The Young's modulus, density and volume per atom shown here for 6 crystals of space group P3m1 that contain nitrogen come from r2SCAN+D3(BJ)-ATM calculations run in the unnamed plane-wave code. These calculations don't settle whether all of the crystals can be made, and some have so far appeared only on paper.

| crystal | Young's modulus (GPa) | density (g/cm³) | volume per atom (Å³) |
|---|---|---|---|
| GaBPN | 310.68 | 4.454 | 11.7 |
| AlBPN | 308.18 | 3.018 | 11.4 |
| ZnSiN2 | 261.83 | 4.863 | 10.4 |
| MgSiN2 | 232.47 | 3.113 | 10.7 |
| InBPN | 201.89 | 5.144 | 13.8 |
| ScInN2 | 134.42 | 5.260 | 14.8 |

GaBPN comes out on top for Young's modulus with 310.68 GPa, while ScInN2 sits at the bottom with 134.42 GPa. There is a general tendency here: the Young's modulus is mostly lower where the density is higher. Compare GaBPN with AlBPN. Although the density of GaBPN is higher (4.454 g/cm³ against 3.018 g/cm³), its Young's modulus is higher, at 310.68 GPa against 308.18 GPa. Here the Young's modulus doesn't follow a steady trend as one element moves down its group: AlBPN 308.18 GPa, GaBPN 310.68 GPa, InBPN 201.89 GPa. On average, the Young's modulus is 273.58 GPa for the 3 crystals that contain boron and 209.57 GPa for the rest.